# Results for crystals that contain oxygen: minimum direct gaps

In the table below are the minimum direct gaps of 14 crystals that contain oxygen. These values were not taken from elsewhere but calculated by us with LDA in FLEUR. The structures used here were relaxed beforehand with PBE. The mean atomic mass depends only on the formula, so it is not an outcome of the calculations.

<table>
<tr><th>crystal</th><th>structure</th><th>mean atomic mass (u)</th><th>minimum direct gap (eV)</th></tr>
<tr><td>TiRuO3</td><td>R3c</td><td>39.39</td><td>0.4</td></tr>
<tr><td>MgZn2CdO4</td><td>P3m1</td><td>41.43</td><td>0.5</td></tr>
<tr><td>MgZn4O5</td><td>R3m</td><td>36.58</td><td>0.9</td></tr>
<tr><td>Ti2CO2</td><td>I-4m2</td><td>27.95</td><td>1.0</td></tr>
<tr><td>MgZn2O3</td><td>Cmc2_1</td><td>33.84</td><td>1.3</td></tr>
<tr><td>SnPbO3</td><td>R32</td><td>74.78</td><td>1.3</td></tr>
<tr><td>HfTiSi2O8</td><td>I-4m2</td><td>34.21</td><td>2.6</td></tr>
<tr><td>PbZrO3</td><td>Amm2</td><td>69.28</td><td>2.8</td></tr>
<tr><td>La2MgTiO6</td><td>R-3</td><td>44.60</td><td>3.2</td></tr>
<tr><td>MgO</td><td>wurtzite</td><td>20.15</td><td>3.3</td></tr>
<tr><td>LaYAl2O6</td><td>P4/mmm</td><td>37.78</td><td>3.4</td></tr>
<tr><td>Zr3HfO8</td><td>P-4m2</td><td>48.35</td><td>4.0</td></tr>
<tr><td>LaYO3</td><td>P3m1</td><td>55.16</td><td>4.3</td></tr>
<tr><td>Li4TiO4</td><td>Cmcm</td><td>15.51</td><td>4.6</td></tr>
</table>

Of all the entries, Li4TiO4 shows the largest minimum direct gap, namely 4.6 eV, and TiRuO3 the smallest, namely 0.4 eV. Knowing the minimum direct gap of a crystal in this table tells us little about its mean atomic mass. On average, the minimum direct gap is 0.9 eV among the 3 crystals that contain zinc, compared with 2.8 eV among the rest of the table.